### Maximum shift of a host atom, defect formation energy, maximum gap near the Fermi level and outward shift of the neighbours of gallium vacancies

This table covers 12 gallium vacancies. Listed are maximum shift of a host atom, defect formation energy, maximum gap near the Fermi level and outward shift of the neighbours, calculated at the PBEsol level with VASP 6.6.1.

```
crystal	crystal structure	defect	max. shift of a host atom (Å)	defect formation energy (eV)	max. gap near the Fermi level (eV)	mean outward shift of neighbours (Å)
AlGa3O6	Cm	Ga vacancy (site 3 of 3), cell of 29 atoms	0.204	9.5	2.5	0.1
AlGaO3	R3m	Ga vacancy (6-fold site), cell of 39 atoms	0.590	8.9	2.2	0.2
GaAl3N4	C222	Ga vacancy, −2.4% biaxial strain in the (110) plane, cell of 31 atoms	0.131	7.6	1.9	0.1
AlGa2N3	Imm2	Ga vacancy, cell of 29 atoms	0.188	7.6	1.8	0.2
MgGaInO4	R3m	Ga vacancy, cell of 27 atoms	0.397	9.2	1.8	0.1
AlGa5N6	Cm	Ga vacancy (site 4 of 5), cell of 35 atoms	0.200	7.6	1.6	0.2
AlGa5P6	Pm	Ga vacancy (site 4 of 5), cell of 23 atoms	0.177	4.2	1.2	-0.1
SrGa2Se4	Cccm	Ga vacancy, cell of 27 atoms	0.917	3.7	1.0	-0.2
Ga3InP4	R3m	Ga vacancy (site 3 of 3), cell of 31 atoms	0.249	4.1	0.9	-0.1
Ga5InN6	R3	Ga vacancy (site 2 of 3), cell of 23 atoms	0.203	7.6	0.6	0.2
AlGaInAs3	Imm2	Ga vacancy, cell of 29 atoms	0.366	3.4	0.5	-0.3
GaInAsP	R3m	Ga vacancy, cell of 27 atoms	2.184	2.3	0.4	-0.6
```

Defect formation energy is highest for the Ga vacancy in AlGa3O6 (9.5 eV) and lowest for the Ga vacancy in GaInAsP (2.3 eV). Crystals with a higher defect formation energy mostly have a larger maximum gap near the Fermi level as well. An exception: the Ga vacancy in Ga5InN6 has a defect formation energy of 7.6 eV against 4.2 eV for the Ga vacancy in AlGa5P6, so the higher value, but a maximum gap near the Fermi level of 0.6 eV against 1.2 eV, which is smaller. Of the crystals, 3 contain oxygen. Their defect formation energy averages 9.2 eV, against 5.3 eV for the remainder.

Only neutral defects are considered. The atoms involved are exchanged with the pure elements.